### Crystals of three elements: longitudinal speed of sound, bulk modulus, mean nearest-neighbour distance and Debye temperature

For 17 crystals of three elements, I give the longitudinal speed of sound, bulk modulus, mean nearest-neighbour distance and Debye temperature below. These are calculated values, obtained with SevenNet-l3i5 as implemented in SevenNet 0.13.0.

\begin{tabular}{lrrrrr}
\hline
crystal & structure & longitudinal speed of sound (km/s) & bulk modulus (GPa) & mean nearest-neighbour distance (Å) & elastic Debye temperature (K) \\
\hline
Ag2SiSe3 & Cmc2\_1 & 3.3 & 42 & 2.403 & 159.1 \\
NiPdSn2 & Pmc2\_1 & 3.5 & 89 & 2.624 & 175.2 \\
ZnGaCu2 & P4/mmm & 4.0 & 111 & 2.629 & 188.8 \\
Y4Sb2S3 & P-6m2 & 4.1 & 56 & 2.836 & 208.2 \\
AgPt2Ir & C2/m & 3.6 & 171 & 2.732 & 216.2 \\
AlW6Si & Pm-3 & 4.8 & 245 & 2.554 & 302.5 \\
Ni2PdPt & C2/m & 4.7 & 194 & 2.619 & 311.9 \\
Y2Si2S7 & C2/m & 5.5 & 53 & 2.238 & 322.8 \\
Mg2GaNi3 & R-3m & 5.4 & 114 & 2.550 & 378.0 \\
ZrCrN2 & P-6 & 6.6 & 230 & 2.061 & 379.9 \\
MgCd3O4 & Pm-3m & 5.4 & 130 & 2.346 & 384.5 \\
W3Si2Ge4 & Fmm2 & 5.3 & 196 & 2.666 & 388.8 \\
B2SbN3 & Cmc2\_1 & 4.7 & 70 & 1.640 & 390.7 \\
Fe2Si3Ge & I4mm & 6.2 & 147 & 2.361 & 433.7 \\
ZrTaN2 & P-6 & 6.4 & 271 & 2.183 & 464.6 \\
Zr3Si3N8 & R3 & 7.3 & 154 & 1.825 & 569.9 \\
TiSiC2 & P6\_3mc & 8.3 & 165 & 1.922 & 588.1 \\
\hline
\end{tabular}

- Y4Sb2S3 has the largest mean nearest-neighbour distance here (2.836 Å), while B2SbN3 has the smallest (1.640 Å).
- As a rule, the Debye temperature is lower where the mean nearest-neighbour distance is larger, with some exceptions.
- I note an exception in W3Si2Ge4 and Ag2SiSe3. The mean nearest-neighbour distance is 2.666 Å for W3Si2Ge4 and 2.403 Å for Ag2SiSe3, and the Debye temperature is 388.8 K and 159.1 K, so the Debye temperature of W3Si2Ge4 is higher.
- ZnGaCu2 and W3Si2Ge4 have nearly the same mean nearest-neighbour distance (2.629 Å and 2.666 Å), but clearly different Debye temperatures: 188.8 K and 388.8 K.